The formation energy, density and mean nearest-neighbour distance of crystals of space group Pmmn

Quantum ESPRESSO was used with PBE to calculate the formation energy, density and mean nearest-neighbour distance of 9 crystals of space group Pmmn. The table gives the results. The mean atomic mass comes from the formula alone. No calculation is needed for it.

| crystal | mean atomic mass (u) | formation energy (eV/atom) | density (g/cm³) | mean nearest-neighbour distance (Å) |
|---|---|---|---|---|
| Hf2CN | 96 | -1.420 | 13.06 | 2.278 |
| Ni3Pd | 71 | 0.052 | 9.67 | 2.508 |
| HfTiC2 | 63 | -0.900 | 9.09 | 2.214 |
| Nb3CN2 | 53 | -0.879 | 8.04 | 2.197 |
| WMoSi4 | 65 | -0.416 | 7.96 | 2.606 |
| ZrTaSi2 | 82 | -0.404 | 7.94 | 2.638 |
| MgCu2O3 | 33 | -1.221 | 5.29 | 1.945 |
| YScN2 | 40 | -1.771 | 5.12 | 2.308 |
| CaTi2O5 | 27 | -3.121 | 3.36 | 1.887 |

In most pairs of crystals, the one with the larger mean nearest-neighbour distance also has the higher mean atomic mass. WMoSi4 is an exception. Its mean nearest-neighbour distance is larger than that of Hf2CN, 2.606 Å against 2.278 Å. Yet its mean atomic mass is lower, 65 u against 96 u. The tendency fails for YScN2 and HfTiC2 too. With 2.308 Å against 2.214 Å, YScN2 has the larger mean nearest-neighbour distance. Its mean atomic mass, 40 u, is lower than the 63 u found for HfTiC2. The mean nearest-neighbour distance ranges from 1.887 Å for CaTi2O5 to 2.638 Å for ZrTaSi2. The mean nearest-neighbour distance is almost equal for Hf2CN (2.278 Å) and YScN2 (2.308 Å). The mean atomic mass is not: 96 u for Hf2CN, 40 u for YScN2.

PBE tends to overestimate volumes a little. This makes the densities slightly low.